VASP 6.6.1 calculations at the PBE level were carried out for 7 crystals of space group P6_422, and the resulting lattice parameter c, formation energy, maximum atomic spin moment and volume per atom are tabulated below.

| crystal | c (Å) | formation energy (eV/atom) | max. spin moment of an atom (μB) | volume per atom (Å³) |
|---|---|---|---|---|
| MgCo3C2 | 8.31 | 0.063 | 0.00 | 9.5 |
| MgNi3B2 | 8.74 | −0.385 | 0.00 | 10.0 |
| MgNi3C2 | 8.93 | 0.239 | 0.00 | 9.7 |
| AlCo3B2 | 8.70 | −0.317 | 0.33 | 9.5 |
| MgMn2NiB2 | 8.99 | −0.174 | 2.26 | 10.8 |
| MgFe3B2 | 8.86 | −0.237 | 2.21 | 10.3 |
| Fe3AgB2 | 8.85 | −0.019 | 2.39 | 10.6 |

Crystals with a larger volume per atom tend to have a larger maximum atomic spin moment as well. An exception is formed by MgNi3B2 and AlCo3B2: the volume per atom of MgNi3B2 (10.0 Å³) is larger than that of AlCo3B2 (9.5 Å³), yet its maximum atomic spin moment (0.00 μB) is smaller than that of AlCo3B2 (0.33 μB).